The table lists band gap on the k-point mesh and maximum atomic spin moment for 13 crystals of space group Cmce, calculated with r2SCAN in VASP. Structures: relaxed with PBE+U prior to these calculations. A gap below 0.1 eV counts as zero. Mean atomic mass is fixed by the formula and is not a calculated quantity.

| crystal | gap on the k-point mesh (eV) | mean atomic mass (u) | max. spin moment of an atom (μB) |
|---|---|---|---|
| Sr4Co2O7 | 0.7 | 44.6 | 1.84 |
| Sr4Ni2O7 | 0.7 | 44.6 | 0.93 |
| Mn2Pb4O7 | 0.6 | 80.8 | 3.70 |
| FeNi2As2O8 | 0.7 | 34.7 | 3.67 |
| Sr2Sc2CoO6 | 0.0 | 38.2 | 2.41 |
| V2CoNi2O8 | 1.4 | 31.2 | 2.65 |
| Y2MnO4 | 1.3 | 42.4 | 4.43 |
| Rb2CrO3 | 1.3 | 45.2 | 1.75 |
| KBaCrO3 | 0.6 | 46.1 | 2.82 |
| NiSn2F6 | 1.2 | 45.6 | 1.76 |
| Ca4Co2O7 | 0.5 | 30.0 | 2.94 |
| Ba4Co2O7 | 1.0 | 59.9 | 2.81 |
| KSrVO3 | 1.2 | 37.6 | 1.71 |

In this table, band gap on the k-point mesh does not follow maximum atomic spin moment in any clear way. Band gap on the k-point mesh increases at every step down the group in the series Ca4Co2O7 0.5 eV, Sr4Co2O7 0.7 eV, Ba4Co2O7 1.0 eV. Band gap on the k-point mesh: maximum 1.4 eV (V2CoNi2O8), minimum 0.0 eV (Sr2Sc2CoO6).